### The surface energy, ionisation energy and minimum direct gap of films with (11-20) faces as calculated

Below are 9 films with (11-20) faces with their surface energy, ionisation energy and minimum direct gap. All values are calculated, with PBEsol in GPAW 26.7.0.

\begin{tabular}{lrrrrr}
\hline
crystal & crystal structure & film & surface energy (J/m²) & ionisation energy (eV) & minimum direct gap (eV) \\
\hline
AlAs(11-20) & wurtzite & 4.0 Å & 0.66 & 5.75 & 2.065 \\
Al2InP3(11-20) & P3m1 & 7.9 Å & 0.83 & 5.61 & 1.506 \\
AlCdAsSe(11-20) & R3m & 6.2 Å & 0.56 & 5.52 & 1.120 \\
Al2SbAs(11-20) & P3m1 & 4.2 Å & 0.54 & 5.49 & 1.739 \\
ZnCdTeSe(11-20) & R3m & 8.6 Å & 0.33 & 5.46 & 1.496 \\
Cd2AsBr(11-20) & P3m1 & 6.7 Å & 0.21 & 5.31 & 1.111 \\
SnPb2Se3(11-20) & P-3m1 & 4.3 Å & 0.26 & 4.63 & 1.363 \\
K4ZnAs2(11-20) & R-3m & 11.4 Å & 0.30 & 2.84 & 0.558 \\
Cs2O(11-20) & R-3m & 8.2 Å & 0.18 & 2.12 & 0.933 \\
\hline
\end{tabular}

Where the ionisation energy is higher, the surface energy tends to be higher too. The tendency does not hold for Cd2AsBr(11-20) and K4ZnAs2(11-20). The ionisation energy of Cd2AsBr(11-20) is higher (5.31 eV against 2.84 eV), but its surface energy (0.21 J/m²) is lower than that of K4ZnAs2(11-20) (0.30 J/m²). In this table the highest surface energy belongs to Al2InP3(11-20), with 0.83 J/m², and the lowest surface energy to Cs2O(11-20), with 0.18 J/m².